# Net spin moment per atom and band gap of crystals that contain oxygen

For 9 crystals that contain oxygen, the following table gives the net spin moment per atom and band gap as calculated with PBE0 in VASP. For the geometry, we relied on structures that had already been relaxed with r2SCAN.

| crystal | structure | net moment per atom (μB) | band gap (eV) |
|---|---|---|---|
| CrAuO2 | R-3m | 0.750 | 2.87 |
| BaSrMn2O6 | P-6m2 | 0.600 | 3.47 |
| CrAgO2 | R-3m | 0.750 | 3.51 |
| LaFeBi2O6 | R3 | 0.500 | 3.92 |
| NiWPb2O6 | Fm-3m | 0.200 | 4.52 |
| Ta2CoO6 | P4_2/mnm | 0.333 | 4.71 |
| Sr2NiWO6 | Fm-3m | 0.200 | 4.73 |
| Ta2NiO6 | P4_2/mnm | 0.222 | 5.03 |
| NiCO3 | R-3c | 0.400 | 5.55 |

If we split the table, the 4 crystals that contain nickel come to a mean net spin moment per atom of 0.256 μB, against 0.587 μB for all others. If you sort the crystals by band gap, the net spin moment per atom generally falls as you go, if not at every single step. Not every crystal fits, though. NiCO3 has a larger band gap than NiWPb2O6 (5.55 eV against 4.52 eV), yet a larger net spin moment per atom (0.400 μB against 0.200 μB).